For each of 7 crystals of space group P6/mmm, the table records the elastic constant C13, volume per atom and elastic constant C33 as calculated with PBEsol in GPAW.

| crystal | C13 (GPa) | volume per atom (Å³) | C33 (GPa) |
|---|---|---|---|
| NbB2 | 194 | 9.1 | 470.63 |
| Li2Zn | 9 | 14.9 | 102.49 |
| Zn2Cd | 50 | 16.8 | 73.26 |
| Nb | 97 | 17.8 | 377.47 |
| BaSi2 | 32 | 24.3 | 98.30 |
| Na2Tl | 4 | 27.4 | 53.75 |
| SrIn2 | 28 | 28.6 | 34.41 |

A higher elastic constant C33 generally goes with a smaller volume per atom in this table, with some exceptions. One exception is Nb: its elastic constant C33 of 377.47 GPa is higher than the 102.49 GPa of Li2Zn, but its volume per atom, 17.8 Å³, is larger than that of Li2Zn, 14.9 Å³.